For 9 films with (110) faces, the ionisation energy, electron affinity and minimum direct gap were calculated with PBE+D3(BJ) in GPAW. The values are given below. Geometries: relaxed earlier with PBEsol.

| crystal | crystal structure | film | ionisation energy (eV) | electron affinity (eV) | minimum direct gap (eV) |
|---|---|---|---|---|---|
| SiO2(110) | C222_1 | 4.3 Å | 8.321 | 2.81 | 5.512 |
| NaI(110) | rock salt | 4.5 Å | 5.801 | 2.33 | 3.474 |
| KF(110) | rock salt | 16.9 Å | 5.611 | 0.90 | 4.714 |
| GaP(110) | zinc blende | 3.8 Å | 5.496 | 3.57 | 2.209 |
| CsCl(110) | CsCl type | 11.5 Å | 5.417 | 0.96 | 4.461 |
| GaCuSe2(110) | I-42d | 5.9 Å | 5.275 | 4.66 | 0.931 |
| InCuSe2(110) | I-42d | 8.2 Å | 4.994 | 4.31 | 0.681 |
| AlSb(110) | zinc blende | 8.7 Å | 4.696 | 3.96 | 1.294 |
| C(110) | diamond | 3.8 Å, H-capped | 3.862 | 1.11 | 2.750 |

- Of all entries, the ionisation energy is highest for SiO2(110), at 8.321 eV, and lowest for C(110), at 3.862 eV.
- The minimum direct gap and the ionisation energy tend to increase together.
- Against the tendency, the ionisation energy of C(110) is lower than that of GaCuSe2(110) (3.862 eV against 5.275 eV), although C(110) has the larger minimum direct gap (2.750 eV against 0.931 eV).